**Density and volume per atom for a set of crystals that contain aluminium**

With PET-MAD-S 1.6 in UPET 0.3.1, the density and volume per atom were calculated for 9 crystals that contain aluminium. The table collects the results. Unlike the other columns, the mean atomic mass was not calculated but taken from the formula.

\begin{tabular}{lrrrr}
\hline
crystal & structure & density (g/cm³) & mean atomic mass (u) & volume per atom (Å³) \\
\hline
AlIn5N6 & P31m & 6.513 & 57 & 14.555 \\
Al7Ga2InSb6As4 & Pm & 4.495 & 74 & 27.213 \\
AlCu3 & Pmmn & 7.510 & 54 & 12.030 \\
Al3SbAs2 & Cm & 3.904 & 59 & 24.992 \\
AlMoN2 & R-3m & 6.934 & 38 & 9.037 \\
AlGa5As2P4 & P3m1 & 4.220 & 54 & 21.294 \\
Al4Cu15 & P4/mmm & 7.510 & 56 & 12.349 \\
Al3SbAs2 & Cmc2\_1 & 3.904 & 59 & 24.995 \\
ScAl2N3 & Cmc2\_1 & 3.379 & 23 & 11.544 \\
\hline
\end{tabular}

- As a tendency, mean atomic mass and volume per atom rise together. Entries with a higher mean atomic mass generally show a larger volume per atom.
- Against this tendency, Al4Cu15 has a higher mean atomic mass than AlGa5As2P4 (56 u against 54 u) but a smaller volume per atom (12.349 Å³ against 21.294 Å³).
- The largest volume per atom in the table belongs to Al7Ga2InSb6As4, at 27.213 Å³, and the smallest to AlMoN2, at 9.037 Å³.